### On the defect formation energy and outward shift of the neighbours of selenium vacancies

In this table you will find 13 selenium vacancies. I computed their defect formation energy and outward shift of the neighbours with PBE, running the unnamed code.

| crystal | crystal structure | defect | defect formation energy (eV) | mean outward shift of neighbours (Å) |
|---|---|---|---|---|
| AgSe | zinc blende | Se vacancy, cell of 31 atoms | 0.044 | 0.6 |
| GaAuGeSe4 | I-4 | Se vacancy, cell of 34 atoms | 1.229 | 0.4 |
| Be3CdHgSe5 | Imm2 | Se vacancy (site 5 of 5), cell of 49 atoms | 1.291 | 0.6 |
| Cu2GeSe3 | Cc | Se vacancy (site 3 of 3), cell of 35 atoms | 1.375 | 0.3 |
| TaSe2 | – | Se vacancy, sheet, cell of 35 atoms | 1.478 | 0.5 |
| Pb3Se2S | Immm | Se vacancy, cell of 29 atoms | 2.165 | -0.1 |
| PbSe | rock salt | Se vacancy, cell of 31 atoms | 2.192 | -0.1 |
| TaMoSe4 | – | Se vacancy (next to 2 Mo and 1 Ta), sheet, cell of 35 atoms | 2.494 | 0.2 |
| WSe2 | – | Se vacancy, sheet, cell of 35 atoms | 2.679 | -0.1 |
| ZrTiTe2Se2 | – | Se vacancy (next to 1 Ti and 2 Zr), sheet, cell of 35 atoms | 2.720 | 0.4 |
| TaWSe4 | – | Se vacancy (next to 1 Ta and 2 W), sheet, cell of 35 atoms | 2.872 | -0.1 |
| Sc2SeO2 | I4/mmm | Se vacancy, cell of 44 atoms | 2.970 | -0.1 |
| EuY2Se4 | I-42d | Se vacancy, cell of 27 atoms | 3.609 | 0.0 |

If I compare two crystals from the table, the one with the higher defect formation energy more often than not has the smaller outward shift of the neighbours. Compare the Se vacancy in ZrTiTe2Se2 and the Se vacancy in Pb3Se2S. The defect formation energy is 2.720 eV for the Se vacancy in ZrTiTe2Se2 and 2.165 eV for the Se vacancy in Pb3Se2S, the outward shift of the neighbours 0.4 Å and -0.1 Å. Here the crystal with the higher defect formation energy has the larger outward shift of the neighbours, contrary to the trend. A near match in defect formation energy, 2.679 eV for the Se vacancy in WSe2 and 2.720 eV for the Se vacancy in ZrTiTe2Se2, does not carry over to the outward shift of the neighbours, which is -0.1 Å and 0.4 Å. For the defect energies, atoms are exchanged with the pure elements, and the defects are neutral.